Computed values for crystals of the NiAs type: density and lattice parameter a

The density and lattice parameter a of 8 crystals of the NiAs type are shown below. They were computed with UPET at the PET-OMAD-S level. Unlike the other values, the mean atomic mass follows directly from the formula.

<table>
<tr><th>crystal</th><th>density (g/cm³)</th><th>mean atomic mass (u)</th><th>a (Å)</th></tr>
<tr><td>SnTe</td><td>6.473</td><td>123</td><td>4.365</td></tr>
<tr><td>CdTe</td><td>7.272</td><td>120</td><td>4.270</td></tr>
<tr><td>HgTe</td><td>9.896</td><td>164</td><td>4.140</td></tr>
<tr><td>AsTe</td><td>6.794</td><td>101</td><td>3.874</td></tr>
<tr><td>CuPt</td><td>14.501</td><td>129</td><td>3.829</td></tr>
<tr><td>GaSe</td><td>6.007</td><td>74</td><td>3.783</td></tr>
<tr><td>LiCl</td><td>2.173</td><td>21</td><td>3.539</td></tr>
<tr><td>CoS</td><td>6.370</td><td>45</td><td>3.312</td></tr>
</table>

Among these crystals, the lattice parameter a is largest for SnTe and smallest for CoS. The values are 4.365 Å and 3.312 Å. The table shows a tendency. The higher the mean atomic mass, the larger the lattice parameter a, in most cases.

Compare HgTe and SnTe. The mean atomic mass is 164 u for HgTe and 123 u for SnTe. The lattice parameter a is 4.140 Å for HgTe and 4.365 Å for SnTe. So HgTe has the higher mean atomic mass but the smaller lattice parameter a. The mean lattice parameter a is 4.162 Å for the 4 crystals that contain tellurium. It is 3.616 Å for the rest.